Computed minimum direct gap, density and formation energy for crystals of space group Pmm2

We calculate the minimum direct gap, density and formation energy of 12 crystals of space group Pmm2 with rev-vdW-DF2, using VASP, and collect the values in the table below.

| crystal | minimum direct gap (eV) | density (g/cm³) | formation energy (eV/atom) |
|---|---|---|---|
| ZnSnO2 | 1.25 | 5.30 | −1.282 |
| Pb4TeSe2S | 0.15 | 7.88 | −0.520 |
| ScTaPb2O6 | 2.75 | 8.87 | −2.556 |
| SnPb3O4 | 2.15 | 8.44 | −1.306 |
| MgGeCS | 0.60 | 3.46 | −0.128 |
| ScNbPb2O6 | 2.43 | 7.76 | −2.505 |
| In3B5N8 | 0.33 | 4.58 | −0.209 |
| NbPb2SbO6 | 1.15 | 7.40 | −1.808 |
| AlGaSbP | 0.32 | 4.17 | −0.267 |
| Al3B5As8 | 0.91 | 3.65 | 0.432 |
| MgSnO2 | 1.45 | 4.25 | −1.936 |
| Sr2TaBiO6 | 2.25 | 6.52 | −2.614 |

Where the formation energy is higher, the density is mostly lower. The tendency does not hold between Pb4TeSe2S and MgSnO2: the formation energy is −0.520 eV/atom for Pb4TeSe2S and −1.936 eV/atom for MgSnO2, but the density is 7.88 g/cm³ for Pb4TeSe2S and 4.25 g/cm³ for MgSnO2, so Pb4TeSe2S has the higher density. Another exception involves SnPb3O4 and Sr2TaBiO6. The formation energy of SnPb3O4 is higher than that of Sr2TaBiO6, at −1.306 eV/atom versus −2.614 eV/atom, but its density of 8.44 g/cm³ is higher than the 6.52 g/cm³ of Sr2TaBiO6.